# Table of crystals of space group Pm-3m: formation energy, Young's modulus and elastic constant C12

Below, the formation energy, Young's modulus and elastic constant C12 of 10 crystals of space group Pm-3m are shown. These values were obtained from MACE-MPA-0 calculations in MACE.

| crystal | formation energy (eV/atom) | Young's modulus (GPa) | C12 (GPa) |
|---|---|---|---|
| Ca3SnO | −1.69 | 107.15 | 38.3 |
| GdNi3B | −0.38 | 63.86 | 77.8 |
| GdB6 | −0.47 | 200.84 | 66.2 |
| CaB6 | −0.42 | 150.55 | 51.5 |
| Lu3GaN4 | −1.37 | 310.37 | 102.1 |
| Sc3AlN | −1.10 | 190.98 | 62.2 |
| SrB6 | −0.47 | 229.21 | 57.7 |
| Cu3HgC | 0.44 | 87.73 | 80.2 |
| LaSc3B | −0.03 | 87.71 | 28.6 |
| Li3InB | 0.32 | 41.19 | 1.6 |

- When the crystals are compared, a higher formation energy is usually matched by a lower Young's modulus.
- Against this tendency, the Young's modulus of SrB6 (229.21 GPa) is higher than that of Ca3SnO (107.15 GPa), although SrB6 has a higher formation energy (−0.47 eV/atom against −1.69 eV/atom).
- Of these crystals, 6 contain boron. Their mean formation energy is −0.24 eV/atom. For the others, it is −0.93 eV/atom.